Comparing minimum optical phonon frequency and mean nearest-neighbour distance in crystals that contain silicon

Each row is one of 6 crystals that contain silicon, with its minimum optical phonon frequency and mean nearest-neighbour distance as calculated with PET-MAD-S 1.6 in UPET.

\begin{tabular}{lrrr}
\hline
crystal & structure & min. optical phonon at Γ (cm⁻¹) & mean nearest-neighbour distance (Å) \\
\hline
Mg3In3Si2 & Pm & 31 & 2.739 \\
ZrSi3Ge2C2 & P3m1 & 44 & 2.118 \\
NbSi2Ge2C & P3m1 & 30 & 2.178 \\
Ta3Si5Ge & C2 & 119 & 2.563 \\
LaYPt4Si4 & P4mm & 61 & 2.590 \\
ZrHf2TiSi4 & Pmm2 & 38 & 2.650 \\
\hline
\end{tabular}

Of all the crystals here, Mg3In3Si2 gives the largest mean nearest-neighbour distance, 2.739 Å, and ZrSi3Ge2C2 the smallest mean nearest-neighbour distance, 2.118 Å. As for minimum optical phonon frequency and mean nearest-neighbour distance, I can't see a clear link between them in these numbers.